**Comparing density, linear thermal expansion coefficient at 300 K, bulk modulus and transverse speed of sound in crystals that contain germanium**

The table below lists the density, linear thermal expansion coefficient at 300 K, bulk modulus and transverse speed of sound of 9 crystals that contain germanium. All values were calculated with PET-OMAD-S in UPET 0.3.1.

| crystal | structure | density (g/cm³) | linear thermal expansion at 300 K (×10⁻⁶/K) | bulk modulus (GPa) | transverse speed of sound (km/s) |
|---|---|---|---|---|---|
| Ni2SiGe3 | Pn-3m | 6.878 | 14 | 119.64 | 2.3 |
| Si4Ge3C | P-43m | 3.967 | 5 | 98.52 | 3.5 |
| Sr2Ge | Pnma | 4.247 | 18 | 27.86 | 2.2 |
| GeO2 | P4_12_12 | 3.907 | 9 | 19.37 | 2.4 |
| HfNiGe | half-Heusler | 10.587 | 8 | 146.22 | 2.6 |
| Mg8Ge3Pb | Pm-3m | 3.784 | 18 | 45.86 | 2.9 |
| Hf2Ni2GeSn | P-4m2 | 10.643 | 8 | 138.22 | 2.6 |
| HfGeO4 | I4_1md | 7.974 | 5 | 210.69 | 3.5 |
| SiGeO4 | I-4 | 2.947 | 13 | 26.27 | 3.0 |

As a rule, crystals with a higher density also have a higher bulk modulus, though the rule does not hold in every case. One exception is given by Hf2Ni2GeSn and HfGeO4, with values of density of 10.643 g/cm³ and 7.974 g/cm³ and values of bulk modulus of 138.22 GPa and 210.69 GPa. Here the crystal with the higher density, Hf2Ni2GeSn, has the lower bulk modulus.

If we pick out the 3 crystals that contain hafnium, their mean bulk modulus comes to 165.04 GPa. The others have a mean bulk modulus of 56.25 GPa. For Si4Ge3C the density is 3.967 g/cm³, and for GeO2 it is 3.907 g/cm³, which is very close. The bulk modulus of the two is not close at all: 98.52 GPa compared with 19.37 GPa. The bulk modulus spans a range from 19.37 GPa for GeO2 up to 210.69 GPa for HfGeO4. These are the lowest and highest values in the table.